The elastic constant C33 and volume per atom of crystals that contain calcium

The following table gives calculated elastic constant C33 and volume per atom for 9 crystals that contain calcium. The calculations used PBEsol as implemented in Quantum ESPRESSO 7.5.

<table>
<tr><th>crystal</th><th>C33 (GPa)</th><th>volume per atom (Å³)</th></tr>
<tr><td>CaHfN2 (P4/nmm)</td><td>199.2</td><td>15.551</td></tr>
<tr><td>CaHfSO2 (P4/mmm)</td><td>196.3</td><td>16.732</td></tr>
<tr><td>CaYPS (P4/mmm)</td><td>171.5</td><td>22.116</td></tr>
<tr><td>CaNi2As2 (I4/mmm)</td><td>156.7</td><td>16.072</td></tr>
<tr><td>CaSiN2 (I-42d)</td><td>133.4</td><td>11.895</td></tr>
<tr><td>BaCa2S3 (P-3m1)</td><td>95.6</td><td>25.272</td></tr>
<tr><td>Ca4PdSe6 (R-3c)</td><td>72.5</td><td>23.705</td></tr>
<tr><td>CaCu2SnSe4 (I-42m)</td><td>56.4</td><td>25.246</td></tr>
<tr><td>CaIF (P4/nmm)</td><td>14.9</td><td>23.764</td></tr>
</table>

Where the elastic constant C33 is higher, the volume per atom is usually smaller. One departure from the trend concerns CaHfSO2 and CaSiN2. The elastic constant C33 is 196.3 GPa for CaHfSO2 and 133.4 GPa for CaSiN2, while the volume per atom is 16.732 Å³ and 11.895 Å³ respectively, so the volume per atom of CaHfSO2 is larger. Of all entries, the largest volume per atom belongs to BaCa2S3 (25.272 Å³) and the smallest volume per atom to CaSiN2 (11.895 Å³).

Whether all of these crystals can be prepared is not shown by such calculations, and several exist only in theory.